The volume per atom and density shown below were computed for 8 crystals that contain nitrogen using LDA in Quantum ESPRESSO. Note that the mean atomic mass is determined by the composition, not by the calculations.

| crystal | structure | volume per atom (Å³) | density (g/cm³) | mean atomic mass (u) |
|---|---|---|---|---|
| MgGeN2 | Pna2_1 | 11.49 | 4.5 | 31.24 |
| Cu2IN | I-4m2 | 18.60 | 6.0 | 67.00 |
| In3P2N | P3m1 | 21.14 | 5.5 | 70.07 |
| NbN | I4_1md | 10.49 | 8.5 | 53.46 |
| TaNO | P2_1/c | 10.37 | 11.3 | 70.32 |
| TaMoN2 | P-6m2 | 10.11 | 12.5 | 76.23 |
| Os2P2NCl | Pc | 13.48 | 10.1 | 81.98 |
| B2SbN | P-6m2 | 14.86 | 4.4 | 39.35 |

A larger volume per atom generally goes along with a lower density in this set. Not every pair follows this pattern. Although Cu2IN has a larger volume per atom than MgGeN2, 18.60 Å³ versus 11.49 Å³, its density of 6.0 g/cm³ is higher than that of MgGeN2, which is 4.5 g/cm³.

It may seem surprising that Cu2IN is denser than MgGeN2 while having more volume per atom. The explanation is the mean atomic mass: 67.00 u for Cu2IN against 31.24 u for MgGeN2. As density equals mean atomic mass divided by volume per atom, the heavier atoms settle the comparison. Of all entries, In3P2N shows the largest volume per atom and TaMoN2 the smallest.